Calculations with r2SCAN in VASP 6.6.1 gave lattice parameter a and formation energy for 13 crystals of space group I-4m2 that contain carbon, as tabulated below. The mean atomic mass needs no calculation. It is fixed by the formula.

```
crystal,mean atomic mass (u),a (Å),formation energy (eV/atom)
Zr2Hf2CN2,83,4.5996,-1.4332
Hf4CN2,108,4.5370,-1.4738
HfMoCN,75,4.4643,-0.8675
La2H2C,58,4.2978,-0.2611
Ge2SnPb2C,115,4.1834,0.6600
Hf3W2C5,96,3.4085,-0.1658
Nb2Ge2SnC,77,3.3865,0.2232
V3W2C5,58,3.2354,0.1371
Si5GeC4,26,3.1844,-0.0375
TaSi2C3,46,3.1760,-0.0108
Si4SnC5,29,3.1706,-0.0688
W2Si3C5,51,3.1474,0.1239
TiSi4C5,22,3.1206,-0.2801
```

Mean atomic mass and lattice parameter a tend to rise together: where mean atomic mass is higher, lattice parameter a is usually larger. Ge2SnPb2C and Zr2Hf2CN2 run against this tendency. Ge2SnPb2C has the higher mean atomic mass, 115 u against 83 u, yet its lattice parameter a is smaller: 4.1834 Å against 4.5996 Å.